### Crystals that contain silicon: minimum direct gap and formation energy

For this table we took 10 crystals that contain silicon and ran PBE calculations in GPAW to get their minimum direct gap and formation energy. Mean atomic mass was taken straight from the formula rather than from the calculations.

| crystal | mean atomic mass (u) | minimum direct gap (eV) | formation energy (eV/atom) |
|---|---|---|---|
| Si5Ge2C (I-4) | 37.2 | 0.3 | 0.1084 |
| SiSnSe4 (Fmm2) | 77.1 | 1.0 | -0.3006 |
| Si4PbC5 (P3m1) | 38.0 | 1.0 | 0.2577 |
| Si3Ge (R3m) | 39.2 | 1.0 | 0.0200 |
| HfSiGe2O6 (P4/mmm) | 44.8 | 1.3 | -1.8199 |
| ZrSiO4 (P-4m2) | 30.6 | 2.3 | -2.5306 |
| Si5GeC6 (P31m) | 23.8 | 2.4 | -0.1356 |
| Si4BiSb3O14 (R-3m) | 41.4 | 2.5 | -1.7523 |
| Mg4SiGeSn2O12 (R3) | 31.4 | 2.7 | -2.1633 |
| Si3SnO8 (R3m) | 27.6 | 3.1 | -2.2572 |

For formation energy, the range ran from -2.5306 eV/atom for ZrSiO4 up to 0.2577 eV/atom for Si4PbC5. On the whole, minimum direct gap and formation energy pulled in opposite directions here. Where the minimum direct gap was larger, the formation energy was mostly lower. Take Si5GeC6 and HfSiGe2O6. Si5GeC6 had a larger minimum direct gap (2.4 eV vs. 1.3 eV) but a higher formation energy (-0.1356 eV/atom vs. -1.8199 eV/atom), which went against the trend.